### Calculated electron affinity, band gap and ionisation energy of films with (11-20) faces

The table below lists the electron affinity, band gap and ionisation energy of 12 films with (11-20) faces, calculated with HSE06 in VASP. The crystal structures used in these calculations had previously been relaxed with PBE.

```
crystal,crystal structure,film,electron affinity (eV),band gap (eV),ionisation energy (eV)
Li4SeS(11-20),R-3m,6.2 Å,2.038,3.871,5.91
ScTlS2(11-20),P6_3/mmc,9.5 Å,2.383,2.251,4.63
ZnBe3Te2S2(11-20),R3m,3.8 Å,2.489,4.071,6.56
Si2GeSn(11-20),P3m1,"6.2 Å, H-capped",2.821,2.674,5.50
SrMg2N2(11-20),P-3m1,5.5 Å,2.877,0.882,3.76
Mg4TeSe3(11-20),R3m,4.3 Å,3.003,3.735,6.74
MgZrN2(11-20),R-3m,4.8 Å,3.137,0.776,3.91
GaIn2As3(11-20),P3m1,4.3 Å,3.421,2.154,5.57
ScCuS2(11-20),P3m1,9.4 Å,3.438,2.147,5.58
HgCdTe2(11-20),R3m,7.1 Å,3.921,1.661,5.58
GeSn2Te2Se(11-20),P3m1,6.5 Å,4.048,0.914,4.96
RhAgO2(11-20),R-3m,9.3 Å,4.095,1.338,5.43
```

Crystals with a higher ionisation energy tend to have a larger band gap as well, although the relation is not strict. The tendency does not hold for HgCdTe2(11-20) and ScTlS2(11-20): with 5.58 eV the ionisation energy of HgCdTe2(11-20) is higher than the 4.63 eV of ScTlS2(11-20), while the band gap of HgCdTe2(11-20), 1.661 eV, is smaller than that of ScTlS2(11-20), 2.251 eV.